### Results: ionisation energy, electron affinity, surface energy and mean nearest-neighbour distance of films that contain arsenic

This page collects the ionisation energy, electron affinity, surface energy and mean nearest-neighbour distance of 10 films that contain arsenic, as calculated with PBE in GPAW 26.7.0.

```
crystal          crystal structure    film  ionisation energy (eV)  electron affinity (eV)  surface energy (J/m²)  mean nearest-neighbour distance (Å)
BAs(110)               zinc blende  11.9 Å                    5.12                    4.92                   1.47                                2.057
GaB2As3(100)                  Imm2   7.2 Å                    5.03                    4.53                   0.78                                2.128
GaAlAs2(11-20)                 R3m  10.2 Å                    5.14                    4.30                   0.64                                2.472
Al3SbAsP(11-20)               P3m1   8.2 Å                    5.15                    4.21                   0.58                                2.446
GaIn2SbAs2(100)               Imm2   8.8 Å                    4.85                    3.98                   0.44                                2.585
In3SbAsP(010)                   Cm   8.9 Å                    4.88                    3.97                   0.42                                2.626
AlInSbAs(11-20)                R3m   6.5 Å                    4.93                    4.69                   0.42                                2.597
CdPb2As2(100)               Cmc2_1   9.0 Å                    4.30                    3.94                   0.37                                2.805
GaBAs2(11-20)                  R3m  14.9 Å                    4.55                    4.41                   0.34                                2.177
TlAs(110)              zinc blende  13.5 Å                    4.62                    4.60                   0.30                                2.723
```

In this set, CdPb2As2(100) has the lowest ionisation energy, at 4.30 eV, and Al3SbAsP(11-20) the highest ionisation energy, at 5.15 eV. Broadly speaking, crystals whose surface energy is higher mostly have a higher ionisation energy too. This does not hold for BAs(110) and Al3SbAsP(11-20). The surface energy of BAs(110) is higher (1.47 J/m² against 0.58 J/m²), but its ionisation energy of 5.12 eV is lower than the 5.15 eV of Al3SbAsP(11-20). Of the crystals in the table, 3 contain aluminium. Their mean ionisation energy is 5.07 eV, while that of the others is 4.76 eV.